**Computed outward shift of the neighbours and density of states near the Fermi level of point defects in crystals that contain indium**

The table below lists the outward shift of the neighbours and density of states near the Fermi level of 11 point defects in crystals that contain indium, all calculated with PBEsol in Quantum ESPRESSO.

```
crystal  crystal structure                                                defect  mean outward shift of neighbours (Å)  DOS within 0.4 eV of the Fermi level (states/eV per atom)
LiIn2Pt            Heusler                          Pt vacancy, cell of 31 atoms                                 −0.08                                                       0.25
In2Ni         antifluorite                          In vacancy, cell of 23 atoms                                  0.07                                                       0.46
GaInAsN               P3m1                          As vacancy, cell of 35 atoms                                 −0.18                                                       0.11
Hf2InC            P6_3/mmc                          In vacancy, cell of 31 atoms                                  0.00                                                       0.38
Hf3InN4              Pm-3m                          In vacancy, cell of 31 atoms                                  0.04                                                       0.20
ScIn3           Cu3Au type                   In-on-Sc antisite, cell of 32 atoms                                  0.02                                                       0.45
Zr2InC            P6_3/mmc                          In vacancy, cell of 31 atoms                                  0.00                                                       0.43
TaInSe2              P-6m2                   Ta-on-Se antisite, cell of 36 atoms                                 −0.02                                                       0.38
In2PN                 P3m1                           N vacancy, cell of 35 atoms                                  0.00                                                       0.17
ScNbInC              P-6m2  In vacancy (next to 6 In and 6 Sc), cell of 31 atoms                                  0.01                                                       0.40
La3InN               Pm-3m                          In vacancy, cell of 39 atoms                                  0.07                                                       0.68
```

No crystal in the table exceeds the In vacancy in La3InN in density of states near the Fermi level, which reaches 0.68 states/eV per atom there, and none falls below the As vacancy in GaInAsN, at 0.11 states/eV per atom. There is a tendency here: where the density of states near the Fermi level is higher, the outward shift of the neighbours is mostly larger as well. The tendency does not always hold. For the In vacancy in Zr2InC the density of states near the Fermi level is 0.43 states/eV per atom, for the In vacancy in Hf3InN4 it is 0.20 states/eV per atom. The outward shift of the neighbours of the In vacancy in Zr2InC is 0.00 Å, which is smaller than the 0.04 Å of the In vacancy in Hf3InN4. Likewise, when we compare the Pt vacancy in LiIn2Pt with the N vacancy in In2PN, the Pt vacancy in LiIn2Pt has the higher density of states near the Fermi level of the two, at 0.25 states/eV per atom versus 0.17 states/eV per atom, whereas its outward shift of the neighbours, −0.08 Å, is smaller than that of the N vacancy in In2PN, which is 0.00 Å.